## Crystals of four elements: formation energy, maximum zone-centre phonon frequency without LO shift and effective electron mass

The table lists formation energy, maximum zone-centre phonon frequency without LO shift and effective electron mass for 6 crystals of four elements. All values were calculated with PBEsol in VASP 6.6.1.

```
crystal     structure  formation energy (eV/atom)  max. phonon at Γ, no LO shift (cm⁻¹)  electron mass (mₑ)
LiAg2PS4        I-42m                      -0.444                                   496                 0.3
Al3Ga2P4N          Cm                      -0.540                                   612                 0.5
Sr2TaBiO6        Pmm2                      -2.496                                   776                 2.2
Sr2TaBiO6        C2/m                      -2.637                                   755                 0.5
MgTaNbO6       P4_2nm                      -2.890                                   865                 1.7
BaSr2Ti3O9     P4/mmm                      -3.275                                   766                 0.6
```

-0.444 eV/atom for LiAg2PS4 is the highest formation energy listed. The lowest is -3.275 eV/atom, for BaSr2Ti3O9. The table shows a tendency: a higher maximum zone-centre phonon frequency without LO shift goes mostly with a lower formation energy. Sr2TaBiO6 (Pmm2) and Sr2TaBiO6 (C2/m) go against this. Sr2TaBiO6 (Pmm2) has the higher maximum zone-centre phonon frequency without LO shift (776 cm⁻¹ against 755 cm⁻¹), yet its formation energy is higher: -2.496 eV/atom against -2.637 eV/atom.